## Crystals that contain germanium compared by maximum zone-centre phonon frequency without LO shift, density and elastic constant C11

The table lists the maximum zone-centre phonon frequency without LO shift, density and elastic constant C11 of 8 crystals that contain germanium, all calculated with PET-OMat-S in UPET.

```
crystal        structure  max. phonon at Γ, no LO shift (cm⁻¹)  density (g/cm³)  C11 (GPa)
Cd2Ge       antifluorite                                 95.30              6.8       37.2
CaZnGeSe3            P-6                                174.39              4.5       64.6
Ba2Pd4Ge3P          P4mm                                251.94              7.4      117.2
ZrCo6Ge5Sn         P-6m2                                352.00              8.6      267.3
Ni2Pd2SiGe          P4mm                                401.24              8.9      206.4
NbGe2B               R3m                                492.49              6.6      180.8
Ge3C5              P-43m                                839.27              5.6      397.9
SiGe5N8              I-4                                841.33              5.3      280.7
```

The highest elastic constant C11 belongs to Ge3C5, at 397.9 GPa, and the lowest elastic constant C11 to Cd2Ge, at 37.2 GPa. As the elastic constant C11 goes up, the maximum zone-centre phonon frequency without LO shift mostly goes up with it. Compare ZrCo6Ge5Sn and NbGe2B. The elastic constant C11 of ZrCo6Ge5Sn is higher (267.3 GPa against 180.8 GPa), but its maximum zone-centre phonon frequency without LO shift is lower (352.00 cm⁻¹ against 492.49 cm⁻¹).